The table below lists formation energy, band gap and mean nearest-neighbour distance for 13 crystals that contain strontium, calculated with LDA in SIESTA.

| crystal | structure | formation energy (eV/atom) | band gap (eV) | mean nearest-neighbour distance (Å) |
|---|---|---|---|---|
| SrCd2SbP | P3m1 | -0.544 | 0.0 | 2.7673 |
| SrCuO2 | P4/mmm | -2.099 | 0.0 | 2.0910 |
| Sr2HfRuO6 | P4/mcc | -3.162 | 0.0 | 2.0952 |
| BaSrZr2O6 | Amm2 | -3.793 | 3.2 | 2.1934 |
| Sr2HfSnO6 | C2/m | -3.355 | 4.1 | 2.1296 |
| BaSrZrPdO6 | F-43m | -2.880 | 1.3 | 2.1451 |
| SrCaF4 | Fd-3m | -4.380 | 6.9 | 2.3502 |
| SrGa2Pt3 | P6/mmm | -0.881 | 0.0 | 2.6620 |
| SrCaRu2O6 | Amm2 | -2.290 | 0.0 | 2.0517 |
| SrPdO2 | P4/mmm | -2.053 | 0.0 | 2.1527 |
| BaSrHf2O6 | P4/mmm | -3.955 | 3.5 | 2.2038 |
| SrPd2Ge2 | I4/mmm | -0.774 | 0.0 | 2.6631 |
| Sr2TiPbO6 | P4/mmm | -2.858 | 0.5 | 2.1242 |

As formation energy goes up, band gap mostly goes down: entries with a higher formation energy usually show a smaller band gap. The tendency breaks for Sr2TiPbO6 and Sr2HfRuO6. Although the formation energy of Sr2TiPbO6 (-2.858 eV/atom) is higher than that of Sr2HfRuO6 (-3.162 eV/atom), the band gap of Sr2TiPbO6 (0.5 eV) is larger than that of Sr2HfRuO6 (0.0 eV). For the 3 entries that contain barium, the average formation energy comes to -3.543 eV/atom, and for the remainder to -2.240 eV/atom.